Computed formation energy, band gap and lattice parameter a for crystals with the half-Heusler structure that contain silicon

Listed below are 6 crystals with the half-Heusler structure that contain silicon with their formation energy, band gap and lattice parameter a, all calculated with revTPSS using VASP.

```
crystal	formation energy (eV/atom)	band gap (eV)	a (Å)
ZrPtSi	-0.9882	1.3	6.080
HfPtSi	-0.9680	1.2	6.038
TiPtSi	-0.8894	1.0	5.847
PtIrSi	-0.6538	0.0	5.619
PdPtSi	-0.6654	0.0	5.664
CoPtSi	-0.5057	0.0	5.446
```

In the series TiPtSi 1.0 eV, ZrPtSi 1.3 eV, HfPtSi 1.2 eV, the band gap does not change in one direction down the group. The band gap tends to fall as the formation energy rises across the table.